The table lists the Fermi velocities of 7 crystals that contain zirconium, calculated with AM05 in Quantum ESPRESSO. All calculations use structures relaxed beforehand with PBEsol. The mean atomic mass column derives from the formula of each crystal, not from the calculations.

<table>
<tr><th>crystal</th><th>structure</th><th>mean atomic mass (u)</th><th>mean Fermi velocity (×10⁵ m/s)</th></tr>
<tr><td>BaZrPI</td><td>R3m</td><td>97</td><td>2.1</td></tr>
<tr><td>ZrS2</td><td>fluorite</td><td>52</td><td>3.4</td></tr>
<tr><td>ZrCu</td><td>CsCl type</td><td>77</td><td>3.0</td></tr>
<tr><td>ZrGaCo2</td><td>Heusler</td><td>70</td><td>2.7</td></tr>
<tr><td>ZrN</td><td>NiAs type</td><td>53</td><td>4.6</td></tr>
<tr><td>ZrVC2</td><td>P4/mmm</td><td>42</td><td>4.2</td></tr>
<tr><td>ZrSe2</td><td>fluorite</td><td>83</td><td>3.4</td></tr>
</table>

Of all entries, ZrN reaches the highest Fermi velocity (4.6 ×10⁵ m/s), while BaZrPI shows the lowest (2.1 ×10⁵ m/s). Crystals with a higher mean atomic mass mostly have a lower Fermi velocity. Counter to this tendency, the Fermi velocity of ZrSe2 (3.4 ×10⁵ m/s) is higher than that of ZrGaCo2 (2.7 ×10⁵ m/s), even though the mean atomic mass of ZrSe2 is higher (83 u vs 70 u). A close match in mean atomic mass (52 u for ZrS2, 53 u for ZrN) comes with a clear difference in Fermi velocity (3.4 ×10⁵ m/s for ZrS2, 4.6 ×10⁵ m/s for ZrN).